Calculated lattice parameter b and lattice parameter c of crystals of space group Pmn2_1 that contain hydrogen

The table lists the lattice parameter b and lattice parameter c of 6 crystals of space group Pmn2_1 that contain hydrogen. All values were calculated with PET-OMAD-S in UPET.

| crystal | b (Å) | c (Å) |
|---|---|---|
| CaPbH4 | 5.9468 | 7.007 |
| LuHO2 | 4.8520 | 5.493 |
| YHO2 | 4.7779 | 5.429 |
| InHO2 | 4.5591 | 5.301 |
| GaHO2 | 4.3069 | 4.909 |
| AlHO2 | 4.1866 | 4.710 |

For CaPbH4, the lattice parameter b is 5.9468 Å. No other crystal here reaches that. At the other end stands AlHO2, with 4.1866 Å. Sorted by lattice parameter b, the crystals stand in the same order as sorted by lattice parameter c. There is no exception. The lattice parameter b rises steadily down the group: AlHO2 4.1866 Å, GaHO2 4.3069 Å, InHO2 4.5591 Å.